Point defects in crystals that contain molybdenum and their calculated change in volume per atom and density of states near the Fermi level

Calculated values of the change in volume per atom and density of states near the Fermi level are reported here for 15 point defects in crystals that contain molybdenum. All calculations used PBEsol as implemented in the unnamed plane-wave code.

```json
[
  {"crystal": "CoRu6Mo3", "crystal structure": "P3m1", "defect": "11.1% Cr", "change in volume (%)": -0.90, "DOS within 0.4 eV of the Fermi level (states/eV per atom)": 1.0},
  {"crystal": "TiCo3Rh3Mo", "crystal structure": "P4mm", "defect": "Ru-doped, cell of 32 atoms", "change in volume (%)": 0.95, "DOS within 0.4 eV of the Fermi level (states/eV per atom)": 0.9},
  {"crystal": "NiMoP", "crystal structure": "P-62m", "defect": "11.1% As", "change in volume (%)": 1.11, "DOS within 0.4 eV of the Fermi level (states/eV per atom)": 0.7},
  {"crystal": "Mo", "crystal structure": "bcc", "defect": "6.25% Sr", "change in volume (%)": 3.01, "DOS within 0.4 eV of the Fermi level (states/eV per atom)": 0.6},
  {"crystal": "Mo5SiB2", "crystal structure": "I4/mcm", "defect": "5% Cr", "change in volume (%)": -1.07, "DOS within 0.4 eV of the Fermi level (states/eV per atom)": 0.6},
  {"crystal": "TiMoN", "crystal structure": "Imma", "defect": "C-doped, cell of 30 atoms", "change in volume (%)": 0.79, "DOS within 0.4 eV of the Fermi level (states/eV per atom)": 0.6},
  {"crystal": "W3Mo2", "crystal structure": "Fmmm", "defect": "16.7% Nb", "change in volume (%)": 1.00, "DOS within 0.4 eV of the Fermi level (states/eV per atom)": 0.5},
  {"crystal": "Mo3Ge", "crystal structure": "Pm-3n", "defect": "W-doped, cell of 32 atoms", "change in volume (%)": 0.10, "DOS within 0.4 eV of the Fermi level (states/eV per atom)": 0.5},
  {"crystal": "MoP", "crystal structure": "P6_3/mmc", "defect": "6.25% C", "change in volume (%)": -1.61, "DOS within 0.4 eV of the Fermi level (states/eV per atom)": 0.4},
  {"crystal": "ZrMoN2", "crystal structure": "P-6m2", "defect": "25% W", "change in volume (%)": 0.04, "DOS within 0.4 eV of the Fermi level (states/eV per atom)": 0.4},
  {"crystal": "MoN", "crystal structure": "P6_3/mmc", "defect": "6.25% Lu", "change in volume (%)": 1.48, "DOS within 0.4 eV of the Fermi level (states/eV per atom)": 0.4},
  {"crystal": "Ti3MoCN3", "crystal structure": "Amm2", "defect": "Bi-doped, cell of 32 atoms", "change in volume (%)": 4.12, "DOS within 0.4 eV of the Fermi level (states/eV per atom)": 0.3},
  {"crystal": "MoSnO4", "crystal structure": "I4_1md", "defect": "W-doped, cell of 24 atoms", "change in volume (%)": 0.71, "DOS within 0.4 eV of the Fermi level (states/eV per atom)": 0.3},
  {"crystal": "TiW2MoO8", "crystal structure": "Cm", "defect": "12.5% N", "change in volume (%)": 5.88, "DOS within 0.4 eV of the Fermi level (states/eV per atom)": 0.2},
  {"crystal": "MoSi7C8", "crystal structure": "R3m", "defect": "4.17% N", "change in volume (%)": -0.47, "DOS within 0.4 eV of the Fermi level (states/eV per atom)": 0.2}
]
```

The change in volume per atom and the density of states near the Fermi level of these crystals do not appear to be related in any systematic way. Averaged over the 4 crystals that contain titanium, the change in volume per atom is 2.94 %. For the remaining crystals the mean is 0.31 %.